A look at densities of states near the Fermi level across crystals of space group R-3m

Below you'll find the densities of states near the Fermi level of 9 crystals of space group R-3m. Everything was calculated in Quantum ESPRESSO at the r2SCAN level. Before any of this, the crystal structures were relaxed using PBE. Just to be clear, the mean atomic mass comes from the formula, not from the calculations.

```
crystal	mean atomic mass (u)	DOS within 0.2 eV of the Fermi level (states/eV per atom)
TiS	39.96	0.8
AlCo	42.96	0.6
FeCo	57.39	0.7
Ca2Cd3Si	74.25	0.4
CoRu	80.00	0.9
Ru3Mo2	99.02	1.2
TaV	115.95	1.6
Ca2Hg3Si	118.34	0.5
AgAu	152.42	0.3
```

Sorting by mean atomic mass doesn't put density of states near the Fermi level in any recognisable order here. The range of density of states near the Fermi level runs from 0.3 states/eV per atom for AgAu up to 1.6 states/eV per atom for TaV.